## Table of volume per atom, bulk modulus and formation energy for crystals that contain aluminium

The values in this table are calculated volume per atom, bulk modulus and formation energy for 11 crystals that contain aluminium, obtained with PET-MAD-S 1.6 as implemented in UPET.

```
crystal         structure  volume per atom (Å³)  bulk modulus (GPa)  formation energy (eV/atom)
YSc3Al2N6              Pm                  11.6              142.21                       −1.77
Al2Ga2PN3              Pm                  12.8              160.07                       −0.82
Al3Ga2InAs3P3          Cm                  22.4               69.84                       −0.55
Al2GaCd3Sb3Te3         Cm                  32.1               43.03                       −0.39
AlGaBP3              P3m1                  17.4               97.82                       −0.34
AlIn4Sb2As3            Cm                  29.6               52.00                       −0.33
AlGa7Sb4As4            Pm                  25.8               57.06                       −0.33
Nb6AlGa             P-4m2                  17.4              131.79                       −0.24
AlGa3In2Sb6            Cm                  31.0               46.35                       −0.21
Al2Ga3Sb3N2          Imm2                  20.3               75.31                       −0.15
AlCu6Sn              Pmm2                  13.0              121.22                       −0.08
```

Crystals with a higher bulk modulus mostly have a smaller volume per atom. Al2Ga2PN3 and YSc3Al2N6 go against this tendency. The bulk modulus of Al2Ga2PN3 is higher (160.07 GPa against 142.21 GPa), yet its volume per atom is larger: 12.8 Å³ against 11.6 Å³.